This table contains calculated values of the density of states near the Fermi level and change in volume per atom for 10 point defects in crystals that contain indium. The calculations were made with PBEsol in the unnamed code.

| crystal | crystal structure | defect | DOS within 0.4 eV of the Fermi level (states/eV per atom) | change in volume (%) |
|---|---|---|---|---|
| GaIn3Sb2As2 | Pm | 25% Sn | 0.4 | 0.042 |
| Zr2InN | P6_3/mmc | 25% P | 0.4 | 5.192 |
| In3Pd2 | P-3m1 | 3.7% Pb | 0.3 | 0.712 |
| Ca3InO | Pm-3m | 8.33% Na | 0.5 | -0.192 |
| LiInO | P4/mmm | F-doped, cell of 24 atoms | 0.1 | 1.325 |
| ThInNi | P-62m | 11.1% Pt | 0.6 | 1.200 |
| In5P3N2 | R3m | Pb-doped, cell of 30 atoms | 0.1 | 1.259 |
| In4CuAg | I422 | 25% Mg | 0.4 | 1.074 |
| Ti3In | P6_3/mmc | Cd-doped, cell of 24 atoms | 1.3 | -0.181 |
| In3Sb2P | P3m1 | Hg-doped, cell of 24 atoms | 0.1 | -0.682 |

No systematic connection between the density of states near the Fermi level and the change in volume per atom can be made out from the values listed. A change in volume per atom of 5.192 % is calculated for Zr2InN with 25% P, the largest value in the table. The smallest, -0.682 %, belongs to Hg-doped In3Sb2P.